### Band gap and mean nearest-neighbour distance computed for crystals of space group Cm that contain selenium

The following table gives calculated values of band gap and mean nearest-neighbour distance for 11 crystals of space group Cm that contain selenium. All calculations used PBEsol and were run in VASP.

| crystal | band gap (eV) | mean nearest-neighbour distance (Å) |
|---|---|---|
| CaMg3Se4 | 2.4 | 2.59 |
| MgCdSe2 | 1.4 | 2.58 |
| Mg5PbTeSe4S | 1.4 | 2.59 |
| Mg3Zn6Cd3Se4S8 | 1.4 | 2.39 |
| Cd5PbSe3S3 | 0.8 | 2.57 |
| Sc2Ge2Te3Se2 | 0.4 | 2.72 |
| Pb4TeSe2S | 0.3 | 3.02 |
| Hg3PbTe2Se2 | 0.2 | 2.71 |
| CdHg2Se3 | 0.0 | 2.65 |
| CdSnPbTe2Se | 0.0 | 2.94 |
| Ge2Sb2Te3Se2 | 0.0 | 2.75 |

The 4 crystals that contain magnesium have a mean band gap of 1.6 eV. The others have a mean of 0.2 eV. Crystals with a larger band gap tend to have a smaller mean nearest-neighbour distance. The trend does not hold for every pair. Pb4TeSe2S has the larger band gap (0.3 eV against 0.0 eV), yet its mean nearest-neighbour distance is larger than that of CdHg2Se3 (3.02 Å against 2.65 Å).

As a rule, PBEsol underestimates band gaps compared with measurement.